Set out below are the formation energy, density and mean nearest-neighbour distance of 11 crystals that contain platinum. Every value was calculated with GPAW, using LDA.

| crystal | structure | formation energy (eV/atom) | density (g/cm³) | mean nearest-neighbour distance (Å) |
|---|---|---|---|---|
| CrPt5 | Cmmm | −0.141 | 19.99 | 2.67 |
| YPt3 | Cu3Au type | −1.018 | 17.12 | 2.85 |
| PtBi2 | Pa-3 | −0.263 | 13.80 | 2.75 |
| TiPt | CsCl type | −0.769 | 13.34 | 2.70 |
| AlPtPb | Imma | −0.357 | 12.66 | 2.70 |
| AlCu9PtIr | Imm2 | −0.065 | 11.54 | 2.51 |
| YPtBi | half-Heusler | −1.097 | 11.47 | 2.85 |
| Al3NiPtIr | P4mm | −0.847 | 11.33 | 2.53 |
| PtS2 | Pa-3 | −0.346 | 8.92 | 2.37 |
| ZnPtSi2 | P-3m1 | −0.232 | 8.22 | 2.46 |
| CoPtRuMoSi8 | P2/m | −0.317 | 6.46 | 2.35 |

There is a general tendency for the density to be higher in those crystals whose mean nearest-neighbour distance is larger. The tendency does not hold for YPtBi and CrPt5. Although the mean nearest-neighbour distance of YPtBi is larger (2.85 Å as against 2.67 Å), its density of 11.47 g/cm³ is lower than the 19.99 g/cm³ of CrPt5.